The table below lists the change in volume per atom and distance to the site's neighbours of 10 phosphorus-doped crystals, all calculated with PBE in GPAW.

```
crystal   crystal structure                     defect  change in volume (%)  mean distance to neighbours (Å)
W2C                   P-31m  P-doped, cell of 27 atoms                   4.0                             2.35
Si13Ge3                  Cm  P-doped, cell of 32 atoms                  −0.7                             2.37
SiGe4                 I-4m2  P-doped, cell of 50 atoms                  −0.1                             2.39
Si5Ge6Sn                 Pm  P-doped, cell of 24 atoms                  −0.7                             2.41
Si5GeSn2               P3m1  P-doped, cell of 32 atoms                  −0.8                             2.42
Ge3TeSeS                 Cm  P-doped, cell of 24 atoms                  −3.1                             2.52
Ge2Sn                 P-3m1  P-doped, cell of 24 atoms                  −0.1                             2.53
Si2Ge3Sn               P3m1  P-doped, cell of 24 atoms                  −0.8                             2.55
Pb2SeS                 R-3m  P-doped, cell of 28 atoms                  −1.8                             2.93
Na2Te                  Pnma  P-doped, cell of 24 atoms                  −2.6                             3.14
```

The distance to the site's neighbours is largest for P-doped Na2Te (3.14 Å) and smallest for P-doped W2C (2.35 Å). Broadly, where the distance to the site's neighbours is larger, the change in volume per atom is smaller. P-doped Ge2Sn and P-doped Si13Ge3 run against this pattern. P-doped Ge2Sn has the larger distance to the site's neighbours (2.53 Å vs. 2.37 Å), and still its change in volume per atom, −0.1 %, is larger than the −0.7 % found for P-doped Si13Ge3. P-doped Si2Ge3Sn and P-doped Ge3TeSeS form a further exception. At 2.55 Å, P-doped Si2Ge3Sn has a larger distance to the site's neighbours than P-doped Ge3TeSeS, which reaches 2.52 Å. Its change in volume per atom, however, is larger than that of P-doped Ge3TeSeS, with −0.8 % against −3.1 %. P-doped Ge3TeSeS (2.52 Å) and P-doped Ge2Sn (2.53 Å) match closely in distance to the site's neighbours. Their change in volume per atom, however, is −3.1 % and −0.1 %, respectively. Splitting the table, we find a mean distance to the site's neighbours of 2.46 Å for the 7 crystals that contain germanium and of 2.81 Å for all others.